For 7 sheets that contain iodine, we report the band gap and ionisation energy as obtained from calculations with PBEsol+D3(BJ), run in GPAW. The calculations start from crystal structures that had previously been relaxed with PBE+D3(BJ).

```
crystal          form  band gap (eV)  ionisation energy (eV)
SbAsI6   single layer            2.0                   5.797
Li4I2O   single layer            4.5                   6.017
BiI3         2 layers            2.4                   6.139
MgHgI4   single layer            2.0                   6.181
CdI2         2 layers            2.4                   6.184
PbI2         2 layers            2.3                   6.268
LiIO4        2 layers            2.2                   8.323
```

In this table, the ionisation energy and the band gap show no clear relation to each other. Of all entries, LiIO4 has the highest ionisation energy, at 8.323 eV, while SbAsI6 has the lowest ionisation energy, at 5.797 eV.